We calculated the longitudinal speed of sound and electronic permittivity of 10 crystals of space group Pm with PBEsol, running VASP, and the values are set out in the table below.

| crystal | longitudinal speed of sound (km/s) | electronic relative permittivity |
|---|---|---|
| B4PN3 | 13.840 | 7.3 |
| Si4GeSnN8 | 8.554 | 4.7 |
| YAl2GaN4 | 7.440 | 5.8 |
| TaNbV2O10 | 6.563 | 5.8 |
| K2Y2SO3 | 5.414 | 4.0 |
| Hf5GeN8 | 4.754 | 6.7 |
| Mg4Te2SeS | 4.216 | 5.2 |
| LiCuBrCl | 3.604 | 3.9 |
| K2IClO6 | 3.274 | 2.7 |
| LaScBr4Cl2 | 2.489 | 4.3 |

Crystals with a higher electronic permittivity tended to have a higher longitudinal speed of sound as well. One exception was Hf5GeN8: its electronic permittivity was higher than that of Si4GeSnN8 (6.7 against 4.7), yet its longitudinal speed of sound, 4.754 km/s, was lower than the 8.554 km/s of Si4GeSnN8. Similarly, Mg4Te2SeS showed a higher electronic permittivity than K2Y2SO3 (5.2 and 4.0, respectively) and nevertheless a longitudinal speed of sound that was lower (4.216 km/s and 5.414 km/s). The electronic permittivity ranged from 2.7 for K2IClO6 to 7.3 for B4PN3. For the 3 crystals that contain chlorine, the mean electronic permittivity was 3.6. For the rest of the table it was 5.6.